Computed density and bulk modulus for crystals that contain manganese

The table below lists the density and bulk modulus of 14 crystals that contain manganese. All values were calculated with PBEsol in the unnamed code.

```
crystal                 density (g/cm³)  bulk modulus (GPa)
MnAlFeAu (F-43m)                  10.33                 175
Sr2MnInO5F (Pmmm)                  5.78                 138
MnCoF4 (Cmmm)                      4.30                 102
MnCoNi4Pt2Mo8 (I4/mmm)            11.77                 275
Mn6AlAuC2 (P4/mmm)                 8.63                 207
VMn2Si (Heusler)                   7.14                 252
MnZnNiRh (Pmmm)                    9.39                 189
MnCoIrSi (F-43m)                  11.43                 254
MnGa2O4 (spinel)                   5.74                 180
MnF2 (rutile)                      4.00                  94
HfMnN2 (P3m1)                     10.14                 266
MnGaNi2 (Heusler)                  8.63                 183
VMn2Sn (Heusler)                   8.86                 213
Mn2TeSe (C222)                     5.13                  46
```

- The highest density in the table was found for MnCoNi4Pt2Mo8 (11.77 g/cm³), the lowest for MnF2 (4.00 g/cm³).
- A tendency was apparent for the density to be higher in crystals whose bulk modulus was higher.
- An exception to this tendency was VMn2Si: its bulk modulus was higher than that of MnAlFeAu (252 GPa against 175 GPa), yet its density was lower (7.14 g/cm³ against 10.33 g/cm³).
- The bulk modulus was almost equal for VMn2Si (252 GPa) and MnCoIrSi (254 GPa), whereas the density was 7.14 g/cm³ for the former and 11.43 g/cm³ for the latter.